With MACE-MPA-0 in MACE, the maximum zone-centre phonon frequency without LO shift and mean nearest-neighbour distance were calculated for 11 crystals of space group P-6m2, and the table collects the results.

| crystal | max. phonon at Γ, no LO shift (cm⁻¹) | mean nearest-neighbour distance (Å) |
|---|---|---|
| Sc2TiN2O2 | 754.24 | 2.08 |
| SrLi4CS | 541.99 | 2.31 |
| Ca3NbAs2C | 395.74 | 2.63 |
| In3Pd8Sb | 183.91 | 2.72 |
| Y4ScInN6 | 542.60 | 2.29 |
| Pt8SiGe3 | 289.31 | 2.54 |
| HfCo6Si2Ge4 | 385.26 | 2.40 |
| Al4AsPTe3 | 350.48 | 2.63 |
| Ta3Mn3Sn2 | 170.19 | 2.81 |
| Mn3Cr3Ge2 | 260.44 | 2.50 |
| NiCuS2 | 338.41 | 2.19 |

The maximum zone-centre phonon frequency without LO shift ranges from 170.19 cm⁻¹ for Ta3Mn3Sn2 to 754.24 cm⁻¹ for Sc2TiN2O2. Crystals with a larger mean nearest-neighbour distance tend to have a lower maximum zone-centre phonon frequency without LO shift. A counterexample is Ca3NbAs2C, whose mean nearest-neighbour distance of 2.63 Å is larger than the 2.19 Å of NiCuS2, while its maximum zone-centre phonon frequency without LO shift, 395.74 cm⁻¹, is higher than the 338.41 cm⁻¹ found for NiCuS2. Al4AsPTe3 likewise departs from the trend. With a larger mean nearest-neighbour distance than Mn3Cr3Ge2 (2.63 Å against 2.50 Å), it has a maximum zone-centre phonon frequency without LO shift that is higher, 350.48 cm⁻¹ against 260.44 cm⁻¹.